### Values of minimum direct gaps for crystals that contain gallium

Here 10 crystals that contain gallium are listed with minimum direct gaps. These values were calculated in VASP 6.6.1 with HSE03. The crystal structures had been relaxed beforehand with PBEsol. No calculation enters the mean atomic mass. It is fixed by the composition.

```
crystal        structure  mean atomic mass (u)  minimum direct gap (eV)
LiGaS2              P3m1                  35.2                      1.5
AlGaCu2O4          P-3m1                  36.0                      3.7
Ga2BP3              P3m1                  40.5                      1.5
GaInN2              P3m1                  53.1                      1.2
GaInP2              P3m1                  61.6                      1.3
AlGaInAs3           P3m1                  72.7                      0.8
AlGa2In3As6        P-4m2                  80.0                      0.8
GaInAs2             P3m1                  83.6                      0.3
GaInSbP             Pmm2                  84.3                      0.2
GaSb         zinc blende                  95.7                      0.8
```

A larger minimum direct gap mostly goes with a lower mean atomic mass. This is a tendency, not a strict rule. The tendency fails for GaSb and GaInAs2. The minimum direct gap is 0.8 eV for GaSb and 0.3 eV for GaInAs2. The mean atomic mass is 95.7 u for GaSb and 83.6 u for GaInAs2, so that of GaSb is higher. Crystals that contain indium number 6. Their minimum direct gap averages 0.8 eV. The rest average 1.9 eV. At 3.7 eV, AlGaCu2O4 has the largest minimum direct gap in the table. At the other end stands GaInSbP, with 0.2 eV. One element moves down its group in GaInN2 1.2 eV, GaInP2 1.3 eV, GaInAs2 0.3 eV. The minimum direct gap does not change monotonically.